**Table of lattice parameter a and density of states near the Fermi level for crystals of space group P4/nmm that contain germanium**

The table lists 10 crystals of space group P4/nmm that contain germanium with their lattice parameter a and density of states near the Fermi level. All values were calculated with PBE in Quantum ESPRESSO.

```
crystal   a (Å)  DOS within 0.2 eV of the Fermi level (states/eV per atom)
CaBe2Ge2   4.03                                                      0.140
NiPdGe     3.64                                                      0.178
Be2CdGe2   3.94                                                      0.201
PdSiGe     3.42                                                      0.461
MnAlGe     3.89                                                      0.509
PdMoGe     3.79                                                      0.663
TaPtGe     3.95                                                      0.673
TaPdGe     3.90                                                      0.677
PdIrGe     3.90                                                      0.690
TiPdGe     3.80                                                      0.836
```

The lattice parameter a reaches its maximum for CaBe2Ge2 and its minimum for PdSiGe. The two values are 4.03 Å and 3.42 Å. In this table, the density of states near the Fermi level and the lattice parameter a show no clear relation. The 6 crystals that contain palladium have a mean lattice parameter a of 3.74 Å. For the others, the mean is 3.95 Å.